### Table of band gap and formation energy for crystals of four elements

The band gap and formation energy in this table rest on calculations with PBEsol in Quantum ESPRESSO 7.5 and cover 6 crystals of four elements. The mean atomic mass listed here derives from the formula and needs no calculation.

| crystal | mean atomic mass (u) | band gap (eV) | formation energy (eV/atom) |
|---|---|---|---|
| NiPdRu2Si4 (Pm) | 60 | 0.00 | −0.6349 |
| Ga3InSb2N6 (P3m1) | 54 | 0.00 | 0.0137 |
| Cd3Hg2Se3S2 (R3m) | 104 | 0.00 | −0.4141 |
| In2Pt10AsP (Pmmm) | 163 | 0.00 | −0.4016 |
| Ti4Pd3PtGe4 (P-43m) | 83 | 0.67 | −0.7247 |
| BaCaHf2O6 (Pmm2) | 63 | 3.83 | −3.4119 |

The table shows a tendency for the band gap to be smaller when the formation energy is higher. The formation energy ranges from −3.4119 eV/atom for BaCaHf2O6 to 0.0137 eV/atom for Ga3InSb2N6.